This table collects 7 point defects in crystals that contain carbon together with their density of states near the Fermi level and outward shift of the neighbours. The values come from calculations with PBEsol, run in the unnamed code.

<table>
<tr><th>crystal</th><th>crystal structure</th><th>defect</th><th>DOS within 0.4 eV of the Fermi level (states/eV per atom)</th><th>mean outward shift of neighbours (Å)</th></tr>
<tr><td>Si3Ge2SnC2</td><td>P3m1</td><td>Ge vacancy (site 2 of 2), cell of 31 atoms</td><td>0.171</td><td>−0.461</td></tr>
<tr><td>Si3Ge7C4</td><td>R3m</td><td>C vacancy (site 3 of 4), cell of 41 atoms</td><td>0.240</td><td>−0.187</td></tr>
<tr><td>Si4Ge3C</td><td>P-42m</td><td>Ge vacancy (site 2 of 2), −3% biaxial strain in the (001) plane, cell of 31 atoms</td><td>0.259</td><td>−0.552</td></tr>
<tr><td>Ti3W3C5</td><td>Cm</td><td>Ti vacancy (site 1 of 2), cell of 32 atoms</td><td>0.327</td><td>0.003</td></tr>
<tr><td>Nb2AsC</td><td>P6_3/mmc</td><td>As-on-C antisite, cell of 32 atoms</td><td>0.366</td><td>0.224</td></tr>
<tr><td>TaNbC2</td><td>Pmma</td><td>Nb-on-Ta antisite, cell of 32 atoms</td><td>0.417</td><td>0.005</td></tr>
<tr><td>Nb4CN2</td><td>I-4m2</td><td>Nb vacancy (5-fold site), cell of 34 atoms</td><td>0.447</td><td>0.013</td></tr>
</table>

The highest density of states near the Fermi level belongs to the Nb vacancy in Nb4CN2 (0.447 states/eV per atom), and the lowest to the Ge vacancy in Si3Ge2SnC2 (0.171 states/eV per atom). Crystals with a higher density of states near the Fermi level mostly have a larger outward shift of the neighbours as well. The trend is not followed by the Ge vacancy in Si4Ge3C and the Ge vacancy in Si3Ge2SnC2. The density of states near the Fermi level of the Ge vacancy in Si4Ge3C is higher (0.259 states/eV per atom, against 0.171 states/eV per atom for the Ge vacancy in Si3Ge2SnC2), while the outward shift of the neighbours of the Ge vacancy in Si4Ge3C, at −0.552 Å, is smaller than the −0.461 Å of the Ge vacancy in Si3Ge2SnC2. If you take only the 3 crystals that contain germanium, their density of states near the Fermi level averages 0.223 states/eV per atom, compared with 0.389 states/eV per atom for the rest.